Calculated with SevenNet-0 in SevenNet, the mean nearest-neighbour distance, Young's modulus and Debye temperature of 8 crystals of three elements are set out below.

```
crystal  structure  mean nearest-neighbour distance (Å)  Young's modulus (GPa)  elastic Debye temperature (K)
HfNbFe4      F-43m                               2.5870                  138.0                         317.01
Nb4As3P         P1                               2.5800                  136.0                         336.16
Ti2WSi2     P4/mbm                               2.5084                  164.7                         389.78
Hf2SN2       P-3m1                               2.2551                  133.3                         310.73
Nb8C7N       P-3m1                               2.2316                  247.1                         512.67
TiTaO4      P2_1/c                               2.0085                  197.5                         480.00
FeCoB2        Amm2                               1.9611                  250.5                         604.39
ZnGeO3         R-3                               1.9236                  100.2                         378.94
```

The values of Debye temperature span the interval between Hf2SN2, with 310.73 K, and FeCoB2, with 604.39 K. There is a general tendency for a higher Debye temperature to be accompanied by a higher Young's modulus. The tendency does not hold for ZnGeO3 and HfNbFe4. Here the crystal with the higher Debye temperature, ZnGeO3 (378.94 K against 317.01 K), has the lower Young's modulus (100.2 GPa against 138.0 GPa).